### Calculated effective hole mass, effective electron mass and mean nearest-neighbour distance of crystals of 5 elements

Below are calculated values of effective hole mass, effective electron mass and mean nearest-neighbour distance for 10 crystals of 5 elements. All calculations used LDA in SIESTA 5.4.2.

```
crystal              hole mass (mₑ)  electron mass (mₑ)  mean nearest-neighbour distance (Å)
MgZn2GaInO6 (Pm)              0.924               0.211                                1.950
HfZnGeSnO6 (R3)               2.338               0.636                                2.044
Mg2ZnCdS2O2 (Pm)              0.584               0.203                                2.083
BaCaScTaO6 (F-43m)            1.208               0.513                                2.146
Y2Sc4AlInN8 (P-1)             0.459               0.315                                2.203
CaCu2SnSe3S (Cm)              0.641               0.129                                2.395
AlGaIn2As2P2 (P1)             0.130               0.068                                2.433
Al2Ga2In4Se5S3 (Pm)           0.223               0.122                                2.453
Mg2Zn3CdTe2Se4 (Cm)           0.302               0.115                                2.493
Mg2ZnHgTe3S (Pmm2)            0.517               0.107                                2.573
```

The mean nearest-neighbour distance is largest for Mg2ZnHgTe3S, at 2.573 Å, and smallest for MgZn2GaInO6, at 1.950 Å. As a rule, the effective electron mass is smaller for the crystals whose mean nearest-neighbour distance is larger. The tendency does not hold for BaCaScTaO6 and MgZn2GaInO6. Although BaCaScTaO6 has the larger mean nearest-neighbour distance, 2.146 Å against 1.950 Å, its effective electron mass of 0.513 mₑ is larger than the 0.211 mₑ of MgZn2GaInO6.